# C-axis product of resistivity and mean free path and formation energy of crystals of space group P4/nmm

The table below lists the c-axis product of resistivity and mean free path and formation energy of 9 crystals of space group P4/nmm. I calculate all values with PBEsol in Quantum ESPRESSO.

```
crystal  c-axis product of resistivity and mean free path (×10⁻¹⁶ Ω m²)  formation energy (eV/atom)
NbSiAs                                                             64.4                     -0.6816
VWN                                                                48.4                     -0.4834
TiAu                                                               25.9                     -0.4734
TiRuGe                                                             23.9                     -0.5613
TiVAs                                                              22.0                     -0.4605
RuSiGe                                                             20.9                     -0.3524
ZrAg                                                               15.5                     -0.1553
TiCu                                                               13.9                     -0.1554
TaRuGe                                                             12.7                     -0.3311
```

- TaRuGe has the smallest c-axis product of resistivity and mean free path, 12.7 ×10⁻¹⁶ Ω m², and NbSiAs the largest, 64.4 ×10⁻¹⁶ Ω m².
- As a rule, though not a strict one, a crystal with a larger c-axis product of resistivity and mean free path has a lower formation energy.
- Compare ZrAg with TaRuGe. The c-axis product of resistivity and mean free path is 15.5 ×10⁻¹⁶ Ω m² for ZrAg and 12.7 ×10⁻¹⁶ Ω m² for TaRuGe. The formation energy is -0.1553 eV/atom and -0.3311 eV/atom. So ZrAg has the larger c-axis product of resistivity and mean free path and yet the higher formation energy.